## Calculated estimated Vickers hardness and elastic constant C13 of crystals of three elements

For 13 crystals of three elements, estimated Vickers hardness and elastic constant C13 were calculated with PET-OMAD-S+D3(BJ) using UPET. The results are given below. Mean atomic masses are derived from the formulas, not from the calculations.

| crystal | structure | estimated Vickers hardness (GPa) | mean atomic mass (u) | C13 (GPa) |
|---|---|---|---|---|
| Ga7Sb2As5 | R3m | 5 | 79 | 34.04 |
| Al2SbAs | P3m1 | 4 | 63 | 36.01 |
| Ga4InSb5 | I-4m2 | 4 | 100 | 41.60 |
| AlGa2Sb3 | I-4m2 | 4 | 89 | 42.38 |
| GaAlSb2 | I-42d | 4 | 85 | 42.54 |
| AlIn2P3 | P3m1 | 5 | 58 | 44.32 |
| GaAlP2 | R3m | 7 | 40 | 47.13 |
| AlIn3P4 | P-4m2 | 5 | 62 | 60.40 |
| Si5SnC6 | P31m | 24 | 28 | 64.00 |
| Al5AsP4 | I-4 | 6 | 33 | 66.27 |
| Ga6InN7 | R3m | 13 | 45 | 92.07 |
| Ga3AlN4 | P3m1 | 16 | 37 | 98.12 |
| Ga4InN5 | I-4m2 | 13 | 46 | 142.51 |

The data show a tendency for elastic constant C13 to increase with estimated Vickers hardness: entries with a higher estimated Vickers hardness mostly have a higher elastic constant C13. Compared with GaAlSb2, Ga7Sb2As5 has a higher estimated Vickers hardness (5 GPa against 4 GPa) but a lower elastic constant C13 (34.04 GPa against 42.54 GPa), contrary to the tendency. The comparison of Si5SnC6 with Ga4InN5 runs against the tendency too: estimated Vickers hardness is 24 GPa for Si5SnC6 and 13 GPa for Ga4InN5, so Si5SnC6 has the higher estimated Vickers hardness, but elastic constant C13 is 64.00 GPa for Si5SnC6 and 142.51 GPa for Ga4InN5, which makes it lower for Si5SnC6.